Values of formation energy, volume per atom, density and band gap in crystals that contain thorium

The table lists the formation energy, volume per atom, density and band gap of 6 crystals that contain thorium. All values come from calculations with LAK in VASP.

| crystal | structure | formation energy (eV/atom) | volume per atom (Å³) | density (g/cm³) | band gap (eV) |
|---|---|---|---|---|---|
| ThK2F6 | P-62m | -4.02 | 15.702 | 5.0 | 7.0 |
| ThCs2F6 | P-62m | -4.00 | 19.412 | 5.8 | 6.8 |
| ThSiO4 | I4_1/amd | -3.73 | 13.691 | 6.6 | 5.6 |
| ThHfSi2O8 | I-4m2 | -3.57 | 12.230 | 6.7 | 5.3 |
| ThRh | Cmcm | -1.03 | 24.474 | 11.4 | 0.0 |
| ThAu | Cmcm | -0.68 | 27.498 | 13.0 | 0.0 |

ThAu shows the highest density in the table, at 13.0 g/cm³, while ThK2F6 shows the lowest density, at 5.0 g/cm³. Without exception, a crystal with a higher rank in formation energy also has a higher rank in density.